Band gaps in crystals of space group Imm2

The table holds calculated band gaps. It covers 15 crystals of space group Imm2. The calculations used MS2 in GPAW 26.7.0. Structures: relaxed first with r2SCAN, a separate method. Mean atomic mass comes from the chemical formula alone, not from the calculations.

| crystal | mean atomic mass (u) | band gap (eV) |
|---|---|---|
| Ta2AsP | 116.9 | 0.000 |
| Ta4Si7Ge | 82.8 | 0.000 |
| AlGaInAs3 | 72.7 | 0.927 |
| ZrSi2GeO8 | 29.0 | 3.149 |
| AlGa2As3 | 65.2 | 1.474 |
| Ta2W2Si7Ge | 83.2 | 0.000 |
| Ga2InSbAs2 | 87.6 | 0.000 |
| Al2GaAs3 | 58.1 | 1.730 |
| TiSi2GeO8 | 25.4 | 2.291 |
| SiGe | 50.4 | 0.914 |
| Ge9Pb | 86.1 | 0.000 |
| AlGaInP3 | 50.7 | 1.857 |
| W4Si7Ge | 83.7 | 0.000 |
| Cu2GeSe3 | 72.8 | 0.000 |
| HfTiPb2O6 | 73.7 | 2.592 |

The mean band gap is 2.677 eV for the 3 crystals that contain oxygen, and 0.575 eV for the rest. The band gap and the mean atomic mass tend to move in opposite directions. A larger band gap usually comes with a lower mean atomic mass. Not every pair fits. For HfTiPb2O6 the band gap is 2.592 eV and the mean atomic mass is 73.7 u. For SiGe they are 0.914 eV and 50.4 u. The mean atomic mass of HfTiPb2O6 is higher, although its band gap is larger.